For 8 crystals that contain titanium I calculated the volume per atom, net spin moment per atom and formation energy with PBE, using VASP 6.6.1. The results are in the table. PBE usually gives volumes slightly larger than measured, and so densities slightly too low.

```
crystal      structure  volume per atom (Å³)  net moment per atom (μB)  formation energy (eV/atom)
Ti2Ni3C4      P6_3/mmc                   9.9                      0.00                       −0.01
ZrTiNbO6          P3m1                  10.4                      0.11                       −2.84
Ca2TiCrO6       P4/mmm                  11.3                      0.20                       −2.73
TiVO4            I-4m2                  11.4                      0.17                       −2.68
TiCr3N            R-3m                  11.5                      0.00                       −0.27
Ti3Cr2Al2C3       R-3m                  12.1                      0.01                       −0.51
Ti2Ni3Si      P6_3/mmc                  12.6                      0.00                       −0.62
Ti2Nb2Ni2C       I-4m2                  13.8                      0.00                       −0.44
```

Crystals with a higher formation energy mostly had a smaller net spin moment per atom. Ca2TiCrO6 and ZrTiNbO6 did not fit this. The formation energy of Ca2TiCrO6 was higher (−2.73 eV/atom against −2.84 eV/atom), but its net spin moment per atom was larger, 0.20 μB against 0.11 μB.